What follows is a table of density of states near the Fermi level and work function for 13 films with (010) faces, computed with optB88-vdW in SIESTA 5.4.2. For the crystal structures, a relaxation with another method, PBE, was done first.

| crystal | crystal structure | film | DOS within 0.2 eV of the Fermi level (states/eV per atom) | work function (eV) |
|---|---|---|---|---|
| Zr3CN2(010) | Immm | 6.9 Å | 0.301 | 2.71 |
| RbRu2Ge2(010) | Fddd | 5.3 Å | 1.032 | 2.73 |
| HfTiVN3(010) | Imm2 | 8.7 Å | 0.568 | 2.99 |
| Ti6CN5(010) | C2/m | 4.5 Å | 0.434 | 3.11 |
| ZrNbZn2(010) | Amm2 | 6.3 Å | 1.113 | 3.24 |
| Al2Ni(010) | P2_1/m | 5.6 Å | 0.586 | 4.08 |
| TiMo(010) | – | 12 Å, Ti at the surface | 1.223 | 4.19 |
| ZrTiSi4(010) | P2_1/m | 3.6 Å | 0.525 | 4.20 |
| Ti3Al2Mo5(010) | – | 12 Å, Al at the surface | 0.962 | 4.36 |
| HfTiSi4(010) | Amm2 | 7.2 Å | 0.698 | 4.42 |
| ZrP2(010) | Pnma | 3.5 Å | 0.395 | 4.42 |
| WMo(010) | Cmmm | 9.0 Å | 0.910 | 4.54 |
| AlNi2As(010) | Pmc2_1 | 11.4 Å | 0.508 | 4.78 |

In this table the density of states near the Fermi level and the work function show no clear relation to each other. Among the 3 crystals that contain nitrogen, the work function averages 2.94 eV, while the other crystals average 4.10 eV. Of the crystals in the table, AlNi2As(010) has the largest work function (4.78 eV) and Zr3CN2(010) the smallest work function (2.71 eV).